For 6 crystals of space group Amm2, the shear modulus and volume per atom below were computed with PBE using VASP.

\begin{tabular}{lrr}
\hline
crystal & shear modulus (GPa) & volume per atom (Å³) \\
\hline
CoNiB2 & 130.43 & 7.9 \\
TaNbN2 & 230.52 & 10.7 \\
YbZrSi2 & 62.31 & 19.9 \\
Al2Ga2SbAs2P & 38.03 & 24.5 \\
Mg3ZnTeS3 & 19.46 & 24.7 \\
Al3GaSb3P & 32.35 & 27.6 \\
\hline
\end{tabular}

The volume per atom ranges from 7.9 Å³ for CoNiB2 to 27.6 Å³ for Al3GaSb3P. The volume per atom mostly falls as the shear modulus rises: a higher shear modulus tends to come with a smaller volume per atom. TaNbN2 goes against this: its shear modulus is higher than that of CoNiB2 (230.52 GPa against 130.43 GPa), yet its volume per atom is larger (10.7 Å³ against 7.9 Å³).

Not all of these crystals need be makeable: such calculations do not show this, and some exist only on paper.